Listed below are the maximum atomic spin moments of 6 crystals that contain iridium. The values were calculated with VASP at the PBEsol+SOC level. Structural relaxation was performed separately, using r2SCAN, before the properties were computed. The values of the mean atomic mass are derived from the composition alone and are not results of the calculations.

| crystal | structure | max. spin moment of an atom (μB) | mean atomic mass (u) |
|---|---|---|---|
| Ir3WO8 | Immm | 0.0 | 74.04 |
| Ga4Co3Ir | Im-3m | 0.2 | 80.99 |
| Ga2CoIr | P4/mmm | 0.4 | 97.65 |
| Fe2IrSn | F-43m | 2.9 | 105.66 |
| Ga4CoIr3 | Im-3m | 0.6 | 114.31 |
| MnIr | P4/mmm | 2.6 | 123.58 |

A higher mean atomic mass is generally accompanied by a larger maximum atomic spin moment, although the trend is not strict. This tendency is not followed by Ga4CoIr3 and Fe2IrSn. Although the mean atomic mass of Ga4CoIr3 is higher (114.31 u against 105.66 u), its maximum atomic spin moment of 0.6 μB is smaller than the 2.9 μB of Fe2IrSn. The 3 crystals that contain gallium show a mean maximum atomic spin moment of 0.4 μB, compared with 1.8 μB for the remaining ones. Among the crystals listed, Fe2IrSn exhibits the largest maximum atomic spin moment, at 2.9 μB, while Ir3WO8 exhibits the smallest, at 0.0 μB.